For 11 point defects in crystals that contain arsenic, distance to the site's neighbours and change in volume per atom were calculated with PBE using CP2K. The results are listed below.

| crystal | crystal structure | defect | mean distance to neighbours (Å) | change in volume (%) |
|---|---|---|---|---|
| Al2InAsP2 | Imm2 | Sn-doped, cell of 30 atoms | 2.680 | 0.61 |
| AlGa3In2As6 | P3m1 | 11.1% Si | 2.464 | 0.32 |
| Ga3Sb2As | P3m1 | Ge-doped, cell of 24 atoms | 2.722 | 1.03 |
| Ta2Nb2AsP3 | Cm | 25% Hf | 2.606 | 1.34 |
| GaIn4As5 | Imm2 | 20% Sn | 2.883 | 4.47 |
| In4SbAs3 | Amm2 | 16.7% Sn | 2.816 | 2.85 |
| Al4B2Sb3As3 | P3m1 | Sn-doped, cell of 36 atoms | 2.602 | -0.34 |
| In4As3P | Pmm2 | 8.33% Te | 2.943 | 2.25 |
| PtAs | NiAs type | 25% Ge | 2.636 | -0.87 |
| SrNiAgAs2 | I-4m2 | 10% P, +2% biaxial strain in the (001) plane | 2.423 | -1.21 |
| Al2Ga2InAs5 | R3m | Sn-doped, cell of 30 atoms | 2.724 | 2.57 |

At the top of the distance to the site's neighbours range is In4As3P with 8.33% Te with 2.943 Å. At the bottom is SrNiAgAs2 with 10% P with 2.423 Å. Change in volume per atom generally follows distance to the site's neighbours: crystals whose distance to the site's neighbours is larger mostly have a larger change in volume per atom.

Compare Sn-doped Al2InAsP2 and Ta2Nb2AsP3 with 25% Hf: Sn-doped Al2InAsP2 has the larger distance to the site's neighbours (2.680 Å, 2.606 Å), yet its change in volume per atom of 0.61 % is smaller than that of Ta2Nb2AsP3 with 25% Hf, 1.34 %. Mean distance to the site's neighbours is 2.752 Å for the 6 crystals that contain indium and 2.598 Å for the rest.